## Single layers: calculated ionisation energy, mean nearest-neighbour distance and minimum direct gap

This table contains 14 single layers. Their ionisation energy, mean nearest-neighbour distance and minimum direct gap were computed in GPAW with RPBE.

| crystal | ionisation energy (eV) | mean nearest-neighbour distance (Å) | minimum direct gap (eV) |
|---|---|---|---|
| GaClO | 8.04 | 2.342 | 1.5 |
| BiClO | 7.56 | 2.610 | 3.3 |
| YClO | 7.49 | 2.527 | 5.2 |
| Hf3SeS5 | 6.25 | 2.588 | 1.8 |
| Hf2SeS3 | 6.06 | 2.593 | 1.1 |
| BiSbSe3 | 5.66 | 2.904 | 1.1 |
| InTe | 5.33 | 2.881 | 1.3 |
| BP | 5.08 | 1.867 | 0.9 |
| Ga3P2N | 4.85 | 2.039 | 0.8 |
| MoTe2 | 4.80 | 2.745 | 1.0 |
| Al3P2N | 4.70 | 1.983 | 1.8 |
| WTe2 | 4.60 | 2.750 | 1.0 |
| BSb | 4.44 | 2.163 | 0.4 |
| B3P2N | 4.38 | 1.606 | 1.0 |

Of all entries, GaClO has the highest ionisation energy, at 8.04 eV, while B3P2N has the lowest, at 4.38 eV. Where the ionisation energy is higher, the minimum direct gap is mostly larger too. One exception is given by Hf2SeS3, whose ionisation energy (6.06 eV) is higher than that of Al3P2N (4.70 eV) while its minimum direct gap (1.1 eV) is smaller than that of Al3P2N (1.8 eV). For the 3 entries that contain chlorine, the mean ionisation energy comes to 7.70 eV. The other entries give a mean of 5.10 eV.